Here we consider 6 films with (110) faces and report their ionisation energy, electron affinity and band gap, which were calculated at the optB88-vdW level with SIESTA 5.4.2. The crystal structures entering these calculations had been relaxed with r2SCAN in a prior step.

```
crystal	crystal structure	film	ionisation energy (eV)	electron affinity (eV)	band gap (eV)
Al4CO4(110)	Cmc2_1	9.6 Å	4.3	4.2	0.17
ZnSnSb2(110)	I-42d	4.4 Å	4.8	4.3	0.56
InSb(110)	zinc blende	9.2 Å	4.6	3.8	0.74
Ba2MgSO6(110)	Fm-3m	11.0 Å	4.8	3.5	1.24
SiGe(110)	zinc blende	5.9 Å, H-capped	4.8	3.2	1.68
Rb2SiF6(110)	Fm-3m	12.2 Å	8.1	1.2	6.93
```

Of all entries, Rb2SiF6(110) shows the highest ionisation energy and Al4CO4(110) the lowest. In most cases, a crystal with a higher ionisation energy than another also has a larger band gap. An example of an exception is provided by ZnSnSb2(110) and InSb(110). The ionisation energy is higher for ZnSnSb2(110) (4.8 eV) than for InSb(110) (4.6 eV), but the band gap is smaller for ZnSnSb2(110), at 0.56 eV against 0.74 eV.